Calculated maximum gap near the Fermi level, change in volume per atom and distance to the site's neighbours of point defects in crystals that contain selenium

For 12 point defects in crystals that contain selenium, the table gives the maximum gap near the Fermi level, change in volume per atom and distance to the site's neighbours as calculated with PBEsol in the unnamed code.

| crystal | crystal structure | defect | max. gap near the Fermi level (eV) | change in volume (%) | mean distance to neighbours (Å) |
|---|---|---|---|---|---|
| Pb2TeSe | R-3m | As-doped, cell of 28 atoms | 0.3 | -1.2 | 2.970 |
| In2SeS2 | Cc | 12.5% Cl | 1.3 | -0.3 | 2.852 |
| MgSe | rock salt | Ge-doped, cell of 54 atoms | 0.4 | 0.4 | 2.763 |
| Cd4Se3S | Cm | Te-doped, cell of 32 atoms | 0.5 | 1.3 | 2.758 |
| NaCrSe2 | R-3m | Te-doped, cell of 28 atoms | 0.7 | 1.8 | 2.677 |
| Al2CuAsSe2 | I-4m2 | Sb-doped, cell of 30 atoms | 0.5 | 1.7 | 2.562 |
| CdSe | wurtzite | 12.5% Zn | 0.6 | -2.8 | 2.475 |
| La2SeO2 | P-3m1 | Eu-doped, cell of 30 atoms | 2.2 | -0.6 | 2.373 |
| Zn3Al2Se6 | R3 | S-doped, cell of 44 atoms | 1.8 | -0.7 | 2.357 |
| BeSe | zinc blende | Ge-doped, cell of 54 atoms | 1.2 | 0.3 | 2.292 |
| InAgSe2O8 | C2/m | S-doped, cell of 48 atoms | 0.8 | 2.5 | 2.107 |
| GaCuSe2 | I-42d | C-doped, cell of 40 atoms | 0.2 | -3.0 | 1.929 |

The largest maximum gap near the Fermi level in the table belongs to Eu-doped La2SeO2, the smallest maximum gap near the Fermi level to C-doped GaCuSe2. In this table, the maximum gap near the Fermi level and the distance to the site's neighbours are not related in any clear way.